## Mean nearest-neighbour distance and density across crystals that contain sodium

The table below collects the mean nearest-neighbour distance and density for 8 crystals that contain sodium, computed with MACE-MPA-0 in MACE. Keep in mind that the mean atomic mass is not an output of the calculations, because the formula fixes it.

```
crystal               mean nearest-neighbour distance (Å)  mean atomic mass (u)  density (g/cm³)
Na3VH6O7 (R3)                                      1.4597                  14.0              2.3
NaCuO (I4/mmm)                                     2.0252                  34.2              3.6
NaZr2BiO6 (Amm2)                                   2.1079                  51.0              5.7
NaLiO2 (P4/mmm)                                    2.2365                  15.5              2.3
NaLi2S3 (Amm2)                                     2.4227                  22.2              1.9
Na3SbS4 (P-42_1c)                                  2.5894                  39.9              2.7
Na2ICl (R-3m)                                      3.0199                  52.1              3.0
Na2Te (antifluorite)                               3.1612                  57.9              3.0
```

If we look down the mean nearest-neighbour distance column, Na2Te has the largest mean nearest-neighbour distance, 3.1612 Å, while Na3VH6O7 has the smallest mean nearest-neighbour distance, 1.4597 Å. There's a trend here: go to a higher mean atomic mass and the mean nearest-neighbour distance tends to be larger too. Take NaCuO and NaLiO2, though. The mean atomic mass of NaCuO is higher, 34.2 u to 15.5 u, but its mean nearest-neighbour distance, at 2.0252 Å, is smaller than the 2.2365 Å of NaLiO2.